For 11 crystals of space group C2/m that contain cobalt, the maximum zone-centre phonon frequency without LO shift, formation energy and Young's modulus were calculated with PET-OMat-S, using UPET, and are collected in the following table.

```
crystal    max. phonon at Γ, no LO shift (cm⁻¹)  formation energy (eV/atom)  Young's modulus (GPa)
CeYCo4Si4                                 388.4                      -0.798                  219.5
Co4NiSi10                                 381.8                      -0.445                  168.8
CoNi2Cu                                   289.6                       0.055                  214.3
CoNi6                                     280.9                      -0.003                  249.8
Co2Cu                                     278.2                       0.099                  199.0
FeCo3                                     274.8                       0.020                  198.1
Co3Ni2                                    258.0                       0.003                  242.7
CoCu4                                     252.7                       0.096                  156.3
Co3Ru                                     237.1                       0.145                  242.0
Cd4Co3                                    225.8                       0.286                   65.8
CoAgAu2                                   194.1                       0.207                   70.9
```

Where the formation energy is higher, the maximum zone-centre phonon frequency without LO shift is mostly lower. An exception is seen with CoNi2Cu and Co3Ni2: CoNi2Cu has the higher formation energy (0.055 eV/atom against 0.003 eV/atom), yet its maximum zone-centre phonon frequency without LO shift (289.6 cm⁻¹) is higher than that of Co3Ni2 (258.0 cm⁻¹). The highest maximum zone-centre phonon frequency without LO shift in the table is found for CeYCo4Si4 (388.4 cm⁻¹), and the lowest for CoAgAu2 (194.1 cm⁻¹).